Here are 13 films that contain oxygen, each with its minimum direct gap and ionisation energy as calculated with PBE+D4 in CP2K. The geometries used here had been relaxed with PBEsol first.

| crystal | crystal structure | film | minimum direct gap (eV) | ionisation energy (eV) |
|---|---|---|---|---|
| Li2HIO(001) | Pnma | 6.5 Å | 4.1 | 5.971 |
| InCuO2(11-20) | P6_3/mmc | 5.0 Å | 0.2 | 4.504 |
| Ga2O3(100) | C2/m | 6.0 Å | 2.3 | 7.037 |
| CaSb2O6(11-20) | P-31m | 7.9 Å | 1.6 | 7.073 |
| Sr4Sb2O(100) | I4/mmm | 9.9 Å | 0.4 | 2.707 |
| ZnO(10-10) | wurtzite | 5.6 Å | 1.4 | 5.881 |
| Ag2O(111) | Pn-3m | 5.4 Å | 0.7 | 5.381 |
| KLaC2O6(010) | Cm | 5.2 Å | 4.2 | 6.242 |
| SrO(001) | rock salt | 15.4 Å | 2.7 | 3.535 |
| Cs2BrClO6(010) | Cm | 6.4 Å | 4.4 | 6.405 |
| SiO2(101) | rutile | 4.5 Å | 5.7 | 7.800 |
| AlBiO3(11-20) | R3c | 8.0 Å | 2.3 | 5.747 |
| Ca4P2O(100) | I4/mmm | 8.9 Å | 0.9 | 2.895 |

The minimum direct gap is largest for SiO2(101) (5.7 eV) and smallest for InCuO2(11-20) (0.2 eV). Ordering the crystals by rising ionisation energy puts them roughly in order of rising minimum direct gap too. CaSb2O6(11-20) and Li2HIO(001) go against this. CaSb2O6(11-20) has the higher ionisation energy (7.073 eV against 5.971 eV), yet its minimum direct gap is smaller (1.6 eV against 4.1 eV).